Computed density and volume per atom in a set of crystals that contain lithium

Calculations with PBEsol in VASP gave the density and volume per atom of 15 crystals that contain lithium, which are collected in the table. Mean atomic masses follow from the formulas alone and are not part of the computed results.

\begin{tabular}{lrrrr}
\hline
crystal & structure & density (g/cm³) & volume per atom (Å³) & mean atomic mass (u) \\
\hline
LiHf5 & P-62m & 12.0 & 20.7 & 149.9 \\
LiIn2BiS2 & I-4m2 & 5.3 & 26.6 & 84.9 \\
LiInSe2 & I4\_1/amd & 5.4 & 21.5 & 69.9 \\
Li4CdRh2Pb & R3m & 7.4 & 15.5 & 69.1 \\
Li2MgAg3 & P-3m1 & 6.2 & 16.0 & 60.3 \\
Cs2KLiCl4 & P4mm & 2.7 & 34.5 & 56.7 \\
Li3PdOs3O8 & R-3m & 8.9 & 10.2 & 55.1 \\
LiTa2CuO6 & R3 & 8.2 & 10.7 & 52.8 \\
LiPSe2 & C2/m & 4.1 & 19.7 & 49.0 \\
LiGe & I4\_1/amd & 4.3 & 15.4 & 39.8 \\
BaNaCa5LiN2 & Amm2 & 2.2 & 30.1 & 39.6 \\
Li5BiO & F-43m & 3.6 & 17.0 & 37.1 \\
RbNaLi2Cl6 & Pmm2 & 2.4 & 23.2 & 33.5 \\
LiNbZnO4 & P4\_122 & 5.0 & 11.0 & 32.7 \\
K3Li & Fm-3m & 0.9 & 55.9 & 31.1 \\
\hline
\end{tabular}

The density ranges from 0.9 g/cm³ for K3Li to 12.0 g/cm³ for LiHf5. A higher density mostly goes together with a higher mean atomic mass in this table. One departure from this concerns Li3PdOs3O8 and LiIn2BiS2. Although the density of Li3PdOs3O8 is higher, at 8.9 g/cm³ against 5.3 g/cm³, its mean atomic mass is lower, at 55.1 u against 84.9 u. Density is the mean atomic mass divided by the volume per atom. The atoms of LiIn2BiS2 are heavier than those of Li3PdOs3O8, but each occupies 26.6 Å³, against 10.2 Å³. The larger volume per atom is therefore why LiIn2BiS2 is the less dense crystal. The tendency is broken by LiNbZnO4 and Cs2KLiCl4 as well. The density is higher for LiNbZnO4 (5.0 g/cm³) than for Cs2KLiCl4 (2.7 g/cm³), while the mean atomic mass of LiNbZnO4 (32.7 u) is lower than the mean atomic mass of Cs2KLiCl4 (56.7 u). Comparing Cs2KLiCl4 with LiNbZnO4: the mean atomic mass is higher for Cs2KLiCl4, but so is the volume per atom, 34.5 Å³ against 11.0 Å³. With density given by mass over volume per atom, the greater volume makes Cs2KLiCl4 the less dense of the two.